**Calculated maximum atomic spin moment and formation energy of crystals of space group Pm**

The maximum atomic spin moment and formation energy of 12 crystals of space group Pm were calculated with PBEsol in VASP 6.6.1, and the results are collected in the following table. Unlike the other columns, the mean atomic mass is determined by the formula alone and was not calculated.

\begin{tabular}{lrrr}
\hline
crystal & max. spin moment of an atom (μB) & mean atomic mass (u) & formation energy (eV/atom) \\
\hline
Ti3CrCN3 & 0.25 & 31 & -1.12 \\
VGeN2F2 & 0.96 & 32 & -1.29 \\
BaSrVSbO6 & 0.58 & 49 & -2.33 \\
Ba2VSbO6 & 0.55 & 54 & -2.31 \\
Fe7Co4Ni3 & 2.52 & 57 & 0.02 \\
Cd3CoO4 & 2.48 & 58 & -0.90 \\
TiV3CoPd3Si4 & 0.42 & 58 & -0.65 \\
Hf2TiTaO8 & 0.57 & 59 & -3.24 \\
MnFe2Ni6Pd3 & 3.50 & 70 & -0.07 \\
MnCo2Ni6Pd3 & 3.47 & 70 & 0.02 \\
Co10NiRh5 & 1.72 & 73 & 0.04 \\
CoHg3O4 & 1.71 & 91 & -0.39 \\
\hline
\end{tabular}

A larger maximum atomic spin moment is, for most entries, accompanied by a higher formation energy. VGeN2F2 and TiV3CoPd3Si4 run counter to this tendency. With 0.96 μB, VGeN2F2 has a larger maximum atomic spin moment than TiV3CoPd3Si4 with 0.42 μB, but a lower formation energy: -1.29 eV/atom compared with -0.65 eV/atom. A further deviation concerns BaSrVSbO6. Its maximum atomic spin moment is larger than that of Ti3CrCN3 (0.58 μB against 0.25 μB), but its formation energy is nevertheless lower, at -2.33 eV/atom compared with -1.12 eV/atom for Ti3CrCN3. MnFe2Ni6Pd3 and Ti3CrCN3 mark the two ends of the maximum atomic spin moment range, at 3.50 μB and 0.25 μB respectively. The mean maximum atomic spin moment is 2.80 μB for the 4 crystals that contain nickel and 0.94 μB for all other crystals in the table.